I ran optB88-vdW calculations in CP2K 2026.2 for 7 films with (100) faces, and the table below gives the work function, density of states near the Fermi level and surface energy that came out of them.

| crystal | crystal structure | film | work function (eV) | DOS within 0.2 eV of the Fermi level (states/eV per atom) | surface energy (J/m²) |
|---|---|---|---|---|---|
| ZrSi(100) | Pnma | 6.9 Å | 3.09 | 0.603 | 2.44 |
| Sr2Pb3(100) | P4/mbm | 16.9 Å | 3.26 | 0.577 | 0.58 |
| HfH2(100) | I4/mmm | 3.5 Å | 3.11 | 0.532 | 1.88 |
| HfSi(100) | Pnma | 6.9 Å | 3.12 | 0.498 | 2.58 |
| NiCu5(100) | C2/m | 6.1 Å | 5.16 | 0.448 | 1.58 |
| SrPd2As2(100) | I4/mmm | 8.7 Å | 4.07 | 0.431 | 0.88 |
| PdSi(100) | Pnma | 11.1 Å | 4.88 | 0.425 | 1.72 |

The work function and the density of states near the Fermi level broadly run against each other here, so that a larger work function usually comes with a lower density of states near the Fermi level. Sr2Pb3(100) and HfH2(100) go against the trend. With a work function of 3.26 eV, Sr2Pb3(100) lies above HfH2(100) at 3.11 eV, while its density of states near the Fermi level is higher, at 0.577 states/eV per atom against 0.532 states/eV per atom. ZrSi(100) comes out with the highest density of states near the Fermi level in the table (0.603 states/eV per atom), and PdSi(100) with the lowest density of states near the Fermi level (0.425 states/eV per atom).